### Crystals that contain nickel compared by formation energy, maximum zone-centre phonon frequency without LO shift, minimum optical phonon frequency and volume per atom

The table covers 6 crystals that contain nickel. For each one it lists the formation energy, maximum zone-centre phonon frequency without LO shift, minimum optical phonon frequency and volume per atom, as calculated in CP2K 2026.2 with PBE.

```
crystal,structure,formation energy (eV/atom),"max. phonon at Γ, no LO shift (cm⁻¹)",min. optical phonon at Γ (cm⁻¹),volume per atom (Å³)
Ni2Si,I4/mmm,-0.374,398,213.72,12.531
Ni3PtSiGe3,Pm,-0.364,383,90.13,14.302
Al2GaInNi4,Pmmm,-0.393,334,86.54,13.165
NiPdGe2,Pmn2_1,-0.316,256,82.12,15.500
NiPtTe2,P-3m1,-0.126,186,63.66,20.859
AlNiPdBi,Pmn2_1,-0.283,279,55.09,17.823
```

Of all the crystals listed, NiPtTe2 has the largest volume per atom (20.859 Å³) and Ni2Si the smallest (12.531 Å³). As a rule, the crystals with a higher formation energy also have a larger volume per atom, though the rule is not strict. Ni2Si and Al2GaInNi4 run against this: Ni2Si has the higher formation energy (-0.374 eV/atom against -0.393 eV/atom), yet its volume per atom is smaller (12.531 Å³ against 13.165 Å³).